**Crystals that contain nickel compared by maximum atomic spin moment and density of states near the Fermi level**

For 11 crystals that contain nickel, the maximum atomic spin moment and density of states near the Fermi level were calculated with LDA, using FLEUR MaX-R8.1. The results are collected in the table that follows. The crystal structures used here had previously been relaxed with PBE. The column for mean atomic mass stands apart from the others, since it is obtained from the formula alone.

| crystal | structure | max. spin moment of an atom (μB) | DOS within 0.2 eV of the Fermi level (states/eV per atom) | mean atomic mass (u) |
|---|---|---|---|---|
| NiPt | P4/mmm | 0.64 | 1.74 | 126.9 |
| Ni2AuIr | Pmmm | 0.00 | 1.63 | 126.6 |
| Ni5Au3 | I4/mmm | 0.52 | 1.58 | 110.5 |
| Fe2Ni3Pt3 | P-4m2 | 2.98 | 0.98 | 109.1 |
| Mn2NiAu | P4/mmm | 3.49 | 0.78 | 91.4 |
| CoNiPd | P3m1 | 1.83 | 1.30 | 74.7 |
| MnNi6Pd | P4/mmm | 2.95 | 1.63 | 64.2 |
| FeCo2Ni | P3m1 | 2.25 | 1.02 | 58.1 |
| Fe2CoNi | P4/mmm | 2.65 | 1.28 | 57.3 |
| Fe2CoNi | P2/m | 2.53 | 1.11 | 57.3 |
| MnFe2Ni3 | P2/m | 2.66 | 1.05 | 57.1 |

Broadly speaking, maximum atomic spin moment and density of states near the Fermi level move in opposite directions in this table. One departure from the rule concerns MnNi6Pd and FeCo2Ni. Although MnNi6Pd has the larger maximum atomic spin moment (2.95 μB, compared with 2.25 μB), its density of states near the Fermi level of 1.63 states/eV per atom is higher than the 1.02 states/eV per atom of FeCo2Ni. Although their maximum atomic spin moments are almost equal (2.98 μB for Fe2Ni3Pt3, 2.95 μB for MnNi6Pd), the two differ markedly in density of states near the Fermi level, at 0.98 states/eV per atom and 1.63 states/eV per atom.